What follows is a table of 10 crystals that contain tellurium, each given with its band gap and effective electron mass. None of these figures was measured: they come from calculations with TPSS, carried out in VASP 6.6.1. Before these calculations, the structures were relaxed with a different method, r2SCAN.

```
crystal      structure  band gap (eV)  electron mass (mₑ)
Mg3Be2CdTe6         Cm          2.375                0.18
Mg6Te4SeS           P3          2.277                0.22
Mg3ZnCd2Te6       P31m          1.534                0.13
Mg3Zn2CdTe6       P31m          1.523                0.13
WTeO6             Cmmm          1.391                0.39
Zn3TeSeS          Imm2          1.269                0.12
Zn5Te4Se          Imm2          1.236                0.10
Zn6Te4SeS           P3          0.947                0.13
GeSn2Te2Se        P3m1          0.363                0.37
Ge4SnTe2S3         R3m          0.359                0.28
```

The largest effective electron mass in the table belongs to WTeO6 (0.39 mₑ), the smallest to Zn5Te4Se (0.10 mₑ). In this table, the band gap and the effective electron mass show no clear relation to each other. Those 5 crystals that contain zinc average 0.12 mₑ in effective electron mass, while the remaining ones average 0.29 mₑ.